Given below are surface energy and work function of 15 films that contain silicon, as calculated with r2SCAN using the unnamed code.

```
crystal          crystal structure    film  surface energy (J/m²)  work function (eV)
NiSi2(110)                fluorite  11.4 Å                    1.2                 4.6
Ru2SiGe(100)                  P2_1   4.8 Å                    1.8                 4.5
ThRhSi3(100)                  I4mm   4.2 Å                    1.4                 4.4
TiSiGe(001)                   C2/c  10.9 Å                    1.8                 3.9
LaRhSi(001)                  P2_13  12.7 Å                    1.4                 3.2
SnGeSiC(11-20)                 R3m   5.7 Å                    1.3                 5.0
HfSi4C5(100)                   I-4   3.5 Å                    2.8                 4.4
ThCoSi3(100)                  I4mm  12.4 Å                    1.4                 3.9
Y2Sc2Si3(11-20)              P-6m2   9.4 Å                    1.1                 3.7
ThCu2Si2(100)               I4/mmm   8.2 Å                    1.7                 4.1
MoSiC2(11-20)                 P3m1   7.7 Å                    2.0                 4.6
CoIrSiGe(100)                 P2_1  13.8 Å                    1.6                 4.6
TiTaSi2Ge2(100)                 C2   6.4 Å                    1.8                 4.3
Si3C(11-20)                    R3m   5.1 Å                    1.2                 5.2
HfTiMo2Si4(100)               C2/m  18.8 Å                    2.2                 3.9
```

Knowing the surface energy of a crystal here says little about its work function. The highest surface energy is found for HfSi4C5(100) (2.8 J/m²), the lowest for Y2Sc2Si3(11-20) (1.1 J/m²).